# Mean nearest-neighbour distance and work function of films with (001) faces that contain germanium

We consider 8 films with (001) faces that contain germanium. Their mean nearest-neighbour distance and work function were calculated with CP2K 2026.2 at the rev-vdW-DF2 level and are listed below.

```
crystal         crystal structure                     film  mean nearest-neighbour distance (Å)  work function (eV)
RuGe(001)                   P2_13                   12.2 Å                               2.4791                 4.9
IrGe(001)                    Pnma                   12.5 Å                               2.4906                 4.8
Cu4GeSb(001)                    –  12 Å, Ge at the surface                               2.5776                 4.5
TaNbWGe6(001)                   –   14 Å, W at the surface                               2.6067                 4.8
MoSiGe(001)                     –   8 Å, Ge at the surface                               2.6186                 4.8
Ta2NbGe6(001)                   –  14 Å, Ta at the surface                               2.6255                 4.7
TiTaNbGe6(001)                  –  14 Å, Ti at the surface                               2.6336                 4.5
HfTaNbGe6(001)                  –  14 Å, Hf at the surface                               2.6942                 4.1
```

The work function and the mean nearest-neighbour distance tend to move in opposite directions: where the work function is larger, the mean nearest-neighbour distance is usually smaller. An exception is MoSiGe(001). Its work function of 4.8 eV exceeds the 4.5 eV of Cu4GeSb(001), but its mean nearest-neighbour distance, 2.6186 Å, is larger than that of Cu4GeSb(001), 2.5776 Å. Of the crystals listed, HfTaNbGe6(001) has the largest mean nearest-neighbour distance, 2.6942 Å, and RuGe(001) the smallest, 2.4791 Å.